# Computed band gaps for crystals of two elements

The band gaps shown here for 13 crystals of two elements were not measured but calculated, with r2SCAN0 as implemented in VASP 6.6.1. Structural relaxation had been carried out separately, with HSE06+D3, prior to these calculations. Values of the mean atomic mass were taken from the chemical formula and did not come from the calculations.

| crystal | structure | band gap (eV) | mean atomic mass (u) |
|---|---|---|---|
| CO2 | Pbcn | 9.47 | 15 |
| GaS | R-3m | 3.43 | 51 |
| CO2 | rutile | 9.44 | 15 |
| Te2C | rutile | 2.35 | 89 |
| Se2C | P4_2/mnm | 4.17 | 57 |
| CS2 | rutile | 5.00 | 25 |
| SiS2 | CdI2 type | 3.22 | 31 |
| GaSe | R-3m | 2.63 | 74 |
| Al2Te5 | C2/m | 2.26 | 99 |
| SnS2 | CdI2 type | 3.32 | 61 |
| Ga2Te5 | C2/m | 1.58 | 111 |
| Se2C | rutile | 4.16 | 57 |
| CO2 | Pnma | 9.49 | 15 |

On the whole, the mean atomic mass decreased as the band gap increased, so that crystals with a larger band gap mostly had a lower mean atomic mass. An exception to this tendency was Se2C (P4_2/mnm): its band gap was larger than that of SiS2 (4.17 eV against 3.22 eV), yet its mean atomic mass was higher (57 u against 31 u). A mean band gap of 9.47 eV was found for the 3 crystals that contain oxygen, and one of 3.21 eV for the rest. The largest band gap in the table was found for CO2 (Pnma) (9.49 eV), the smallest for Ga2Te5 (1.58 eV).